## A table of minimum optical phonon frequency, volume per atom and lattice parameter c for crystals with the wurtzite structure

Below are 14 crystals with the wurtzite structure. For each one the table gives the minimum optical phonon frequency, volume per atom and lattice parameter c, as calculated with PBE in VASP.

```
crystal,min. optical phonon at Γ (cm⁻¹),volume per atom (Å³),c (Å)
GeSn,34.83,29.9,7.191
CuO,72.30,11.6,5.391
CuF,-59.01,12.1,6.815
BN,471.71,6.0,4.225
AlSb,47.37,30.2,7.232
TaN,82.13,13.2,6.112
LiCl,74.15,21.0,6.289
AlP,104.03,20.9,6.379
MgSe,57.32,26.9,6.862
BeS,162.07,14.5,5.668
HgS,24.55,27.1,6.931
HgTe,19.86,36.9,7.718
HgSe,22.35,30.9,7.255
BeSe,97.76,17.4,6.023
```

At the top end of the volume per atom range sits HgTe with 36.9 Å³, and at the bottom end sits BN with 6.0 Å³. On the whole, lattice parameter c and volume per atom go together here: where the lattice parameter c is larger, the volume per atom is usually larger too.

Counterexample: CuF, lattice parameter c 6.815 Å, volume per atom 12.1 Å³, against BeSe, lattice parameter c 6.023 Å, volume per atom 17.4 Å³. The lattice parameter c is larger for CuF, the volume per atom smaller. A similar lattice parameter c does not guarantee a similar volume per atom. For CuF the values are 6.815 Å and 12.1 Å³, for MgSe they are 6.862 Å and 26.9 Å³. With one element replaced by its heavier group neighbour at each step, the volume per atom climbs throughout: HgS 27.1 Å³, HgSe 30.9 Å³, HgTe 36.9 Å³.

The table lists phonon frequencies. Those with a minus sign are imaginary, so a structure that has one is not stable in this form.